## Mean nearest-neighbour distance and density for crystals that contain copper

The table lists 12 crystals that contain copper with their mean nearest-neighbour distance and density, calculated with PBE in GPAW. The column of mean atomic mass was obtained from the formula alone.

```
crystal,mean atomic mass (u),mean nearest-neighbour distance (Å),density (g/cm³)
MgCuSn2H6 (Amm2),33.13,1.61,3.9
NaCuH2Se2 (Pccm),41.08,1.91,3.3
GaInCu2S4 (I-4),54.98,2.35,4.4
Cu3SbSe4 (I-42m),78.54,2.46,5.6
Co3Cu (Cu3Au type),60.09,2.52,8.9
Cu3AgBr4 (P-43m),77.27,2.53,5.0
GaCuSi (P4_2/mmc),53.78,2.53,5.4
AlCu2Ru (F-43m),63.79,2.57,8.1
Cu2Rh (I4/mmm),76.67,2.59,9.9
CuAu2Sn (P3m1),144.05,2.73,12.5
RbCuTe (P4/nmm),92.20,3.03,5.1
La2GaCu (P4/mmm),102.77,3.21,6.6
```

The mean atomic mass and the mean nearest-neighbour distance tend to increase together. Cu3SbSe4 and AlCu2Ru run against this. Cu3SbSe4 has the higher mean atomic mass (78.54 u against 63.79 u), but its mean nearest-neighbour distance, 2.46 Å, is smaller than the 2.57 Å of AlCu2Ru. The largest mean nearest-neighbour distance in the table is found for La2GaCu (3.21 Å), the smallest for MgCuSn2H6 (1.61 Å).

These results do not establish that every crystal listed can be made. Some have been described only on paper.